The shear modulus and volume per atom reported here for 7 crystals of the CsCl type are calculated values. I obtained them with PBEsol, as implemented in the unnamed code, and list them in the table.

```
crystal	shear modulus (GPa)	volume per atom (Å³)
GaRu	103	13.36
ThAs	47	23.39
ScCu	44	16.52
LaAl	33	26.41
HfCu	28	16.32
CaLi	9	30.57
BaSr	6	55.02
```

Of the crystals in the table, BaSr has the largest volume per atom, 55.02 Å³, and GaRu has the smallest, 13.36 Å³. I observe a general tendency for the volume per atom to be smaller in crystals whose shear modulus is higher, with some exceptions. An exception is ThAs: its shear modulus of 47 GPa is higher than that of HfCu (28 GPa), but its volume per atom is larger, 23.39 Å³ compared with 16.32 Å³.